**Table of band gaps for crystals that contain tin**

Below are 11 crystals that contain tin. We calculated their band gaps with WC, using FLEUR. The structures used here come from an earlier relaxation with HSE06, which is another method. The mean atomic mass is not a calculated result. It follows from the formula.

| crystal | structure | band gap (eV) | mean atomic mass (u) |
|---|---|---|---|
| ZrSnO4 | Pmmn | 2.015 | 45.66 |
| SnPb5Te6 | C2/m | 0.459 | 160.03 |
| ZrSiGeSnO8 | I-4m2 | 2.955 | 36.55 |
| SnS2 | Fd-3m | 1.201 | 60.94 |
| SnSiO4 | P6_3 | 3.236 | 35.13 |
| SiGeSn2O8 | I-4m2 | 1.796 | 38.84 |
| Sn2SeS3 | R-3m | 0.760 | 68.76 |
| SnS | Pnma | 0.884 | 75.38 |
| SnO2 | rutile | 1.072 | 50.24 |
| Ba2SnO4 | I4/mmm | 2.812 | 65.34 |
| SnO2 | P4_2/nmc | 1.115 | 50.24 |

- Of all crystals in the table, SnSiO4 has the largest band gap (3.236 eV). SnPb5Te6 has the smallest band gap (0.459 eV).
- Crystals with a larger band gap tend to have a lower mean atomic mass.
- Compare Ba2SnO4 (band gap 2.812 eV, mean atomic mass 65.34 u) with SnO2 (rutile) (band gap 1.072 eV, mean atomic mass 50.24 u). Ba2SnO4 has the larger band gap, yet the higher mean atomic mass.
- Of the crystals listed, 3 contain silicon. Their band gap averages 2.662 eV, against 1.290 eV for the others.